### Computed values of density of states near the Fermi level and surface energy for films with (010) faces

The table lists the density of states near the Fermi level and surface energy of 10 films with (010) faces, as calculated with PBEsol in Quantum ESPRESSO 7.5.

| crystal | crystal structure | film | DOS within 0.2 eV of the Fermi level (states/eV per atom) | surface energy (J/m²) |
|---|---|---|---|---|
| MnMo(010) | Cmmm | 10.6 Å | 1.159 | 2.93 |
| TiMo2(010) | P2_1/m | 6.6 Å | 1.089 | 2.78 |
| CoReP(010) | Pnma | 3.8 Å | 1.221 | 2.46 |
| TaNb(010) | Cmmm | 9.3 Å | 1.331 | 2.45 |
| Ag2W3(010) | Fmmm | 6.7 Å | 0.614 | 2.31 |
| ZrMoP2(010) | Imm2 | 6.8 Å | 0.661 | 2.13 |
| Ni2Ge(010) | Pnma | 5.7 Å | 0.657 | 1.85 |
| TiNb2CN2(010) | Imm2 | 6.5 Å | 0.387 | 1.65 |
| TiVSi2(010) | Cmmm | 4.2 Å | 0.821 | 1.43 |
| NbVS4(010) | Cmmm | 16.6 Å | 0.613 | 0.37 |

The surface energy is mostly higher where the density of states near the Fermi level is higher. An exception is formed by TiVSi2(010) and Ag2W3(010): the density of states near the Fermi level of TiVSi2(010) (0.821 states/eV per atom) is higher than that of Ag2W3(010) (0.614 states/eV per atom), yet its surface energy (1.43 J/m²) is lower than that of Ag2W3(010) (2.31 J/m²). The highest density of states near the Fermi level in the table is found for TaNb(010) (1.331 states/eV per atom), the lowest for TiNb2CN2(010) (0.387 states/eV per atom).